## Crystals that contain nickel: density and volume per atom from calculation

UPET calculations at the PET-OMat-S level supplied the density and volume per atom of the 14 crystals that contain nickel collected here.

```
crystal     structure  density (g/cm³)  volume per atom (Å³)
ZrTi2NiSi4       Pmm2             4.92                  15.1
NiPtRu2Si4         Pm             8.62                  13.7
AlNi6Si        P4/mmm             7.71                  11.0
Ni2Cu2Rh       I4/mmm             9.66                  11.9
Co3Ni2Pt2      I4/mmm            13.14                  12.4
TaNi           P4/nmm            13.69                  14.5
Co3Ni2Si10       C2/m             4.94                  12.9
Ni2CuW        Heusler            12.34                  12.3
Al2CoNi        Pmc2_1             5.85                  12.2
HfNiSi2          Pmma             8.12                  15.0
Al2Ni3Pt3        Fmmm            12.77                  13.3
Ni2CuMo       Heusler             9.37                  12.3
Ni3Pt2           C2/m            14.58                  12.9
Mn2NiCuSb2        R3m             7.26                  18.1
```

No clear link between volume per atom and density emerges from these rows. To get the density in g/cm³, take the mean atomic mass in u, divide it by the volume per atom in Å³, and multiply the result by 1.6605. AlNi6Si has the smallest volume per atom in the set, 11.0 Å³, while that of Mn2NiCuSb2 is the largest, at 18.1 Å³.

Calculations of this kind do not show whether all of these crystals can be made. Some of them exist only on paper.